Crystals of three elements compared by formation energy and mean nearest-neighbour distance

For 17 crystals of three elements, the formation energy and mean nearest-neighbour distance given here were calculated with PET-OMat-S, using UPET.

| crystal | formation energy (eV/atom) | mean nearest-neighbour distance (Å) |
|---|---|---|
| CoNiC4 (R-3m) | 1.69 | 1.9785 |
| V3GeN (Cmcm) | −0.76 | 2.1112 |
| Zr2W3N5 (R-3m) | −0.64 | 2.1959 |
| TaNb3N4 (R-3m) | −0.91 | 2.2086 |
| NbGe2B (R3m) | 0.19 | 2.3865 |
| PdPtSi2 (Cc) | −0.60 | 2.4423 |
| CoNi2Cu (C2/m) | 0.05 | 2.4800 |
| TaGaSe4 (Cmmm) | −0.46 | 2.5284 |
| Ni2CuMo (P-6m2) | 0.10 | 2.5448 |
| FeCo2Te4 (C2/m) | −0.12 | 2.5654 |
| MgIrSb2 (R3m) | 0.17 | 2.6129 |
| ZnSnS2 (Pmmm) | −0.41 | 2.6310 |
| Mn3Co3Sn2 (P-4m2) | 0.06 | 2.6829 |
| ScTa2V (Pmm2) | 0.25 | 2.7998 |
| MgCuBi (P4/nmm) | −0.04 | 2.8110 |
| Mg10ZnPb (P-62m) | −0.01 | 3.1112 |
| KNaSn7 (P3m1) | −0.12 | 3.1935 |

Comparing the mean nearest-neighbour distance with the formation energy across the table reveals no evident trend. Of the crystals listed, 3 contain nickel. Their formation energy averages 0.61 eV/atom, while the remaining crystals average −0.24 eV/atom.